# Results for crystals that contain lutetium: formation energy and minimum direct gap

The formation energy and minimum direct gap of 8 crystals that contain lutetium were computed at the r2SCAN level with the unnamed plane-wave code. The table below collects the results.

```
crystal    structure  formation energy (eV/atom)  minimum direct gap (eV)
LuGaIn2O6      P-6m2                      -2.300                      2.1
LuSiO           R-3m                      -2.335                      1.3
LuGaIn2O6         R3                      -2.357                      2.9
LuAl2InO6     P4/mmm                      -2.748                      0.3
LuGaO3          R-3c                      -2.881                      4.7
Ba2LuSbO6      Fm-3m                      -2.958                      4.4
LuAl2GaO6         R3                      -3.049                      5.2
Lu3GaO6           R3                      -3.338                      4.5
```

Formation energy and minimum direct gap tended to move in opposite directions: where the formation energy was higher, the minimum direct gap was mostly smaller. One exception was LuGaIn2O6 (P-6m2): its formation energy was higher than that of LuAl2InO6 (-2.300 eV/atom against -2.748 eV/atom), yet its minimum direct gap was larger (2.1 eV against 0.3 eV). The 3 crystals that contain indium had a mean minimum direct gap of 1.8 eV, the others one of 4.0 eV. At 5.2 eV, LuAl2GaO6 showed the largest minimum direct gap of the table. LuAl2InO6 showed the smallest minimum direct gap, at 0.3 eV.